Calculated electron affinity and band gap of films that contain lead

Here the calculated electron affinity and band gap are shown for 15 films that contain lead. The values come from LDA calculations carried out in GPAW 26.7.0.

```
crystal,crystal structure,film,electron affinity (eV),band gap (eV)
Pb3TeSeS(11-20),P3m1,4.3 Å,3.57,1.41
BaSnPbO4(001),–,"13 Å, Pb at the surface",3.03,2.40
SrPb2S3(001),–,"9 Å, Pb at the surface",3.81,0.93
PbTe(110),rock salt,9.0 Å,4.18,0.71
PbS(001),rock salt,14.6 Å,3.89,0.54
ZrPbS3(010),Pnma,5.6 Å,4.23,1.44
SnPb2TeSe2(110),I4/mmm,9.2 Å,4.07,0.20
Sn2Pb3S5(001),–,"15 Å, Sn at the surface",4.27,0.46
Pb3SeS2(11-20),P-3m1,4.2 Å,3.45,1.53
Pb2TeSe(11-20),R-3m,8.8 Å,4.13,0.78
CdPbTeSe(11-20),R3m,4.2 Å,3.93,1.26
Pb2SeS(110),P4/mmm,11.9 Å,3.71,0.84
SiPbO4(100),Pmn2_1,6.0 Å,7.40,0.38
SnPbTe2(11-20),R-3m,4.5 Å,3.96,0.73
CsPbBr3(100),I4/mcm,11.9 Å,3.85,2.05
```

Looking at the electron affinity column, SiPbO4(100) comes out on top with 7.40 eV and BaSnPbO4(001) at the bottom with 3.03 eV. As a general tendency, the electron affinity and the band gap move in opposite directions: crystals whose electron affinity is larger usually have a smaller band gap. One exception is ZrPbS3(010) compared with PbS(001): its electron affinity is larger, 4.23 eV against 3.89 eV, but its band gap of 1.44 eV is larger than the 0.54 eV of PbS(001). For ZrPbS3(010) the electron affinity is 4.23 eV, and for Sn2Pb3S5(001) it is 4.27 eV, which is almost the same. The band gap, on the other hand, is 1.44 eV for ZrPbS3(010) and 0.46 eV for Sn2Pb3S5(001).